## Grüneisen parameter and shear modulus for crystals that contain zinc

Calculated values (PBEsol, Quantum ESPRESSO) of the Grüneisen parameter and shear modulus are tabulated for 8 crystals that contain zinc.

```
crystal            Grüneisen parameter at 300 K  shear modulus (GPa)
ZnAlRh2 (P4/mmm)                          1.967               104.51
Sc2ZnCd (Heusler)                         1.389                39.83
SrCaZnN2 (Cmcm)                           1.316                40.92
ZnCdSeS (R3m)                             0.685                21.88
CdZnS2 (R3m)                              0.676                23.53
ZnHgTeSe (Pmm2)                           0.668                18.16
ZnCdTe2 (P3m1)                            0.651                17.35
Mg3ZnTe4 (P-43m)                          0.474                13.63
```

A higher shear modulus tends to go with a larger Grüneisen parameter, though not in every case. SrCaZnN2 and Sc2ZnCd run against this. SrCaZnN2 has the higher shear modulus (40.92 GPa against 39.83 GPa), but its Grüneisen parameter, 1.316, is smaller than the 1.389 of Sc2ZnCd. ZnAlRh2 has the highest shear modulus (104.51 GPa) and Mg3ZnTe4 the lowest shear modulus (13.63 GPa). Averaged over the 3 crystals that contain tellurium, the shear modulus is 16.38 GPa. Over the remaining crystals it is 46.13 GPa.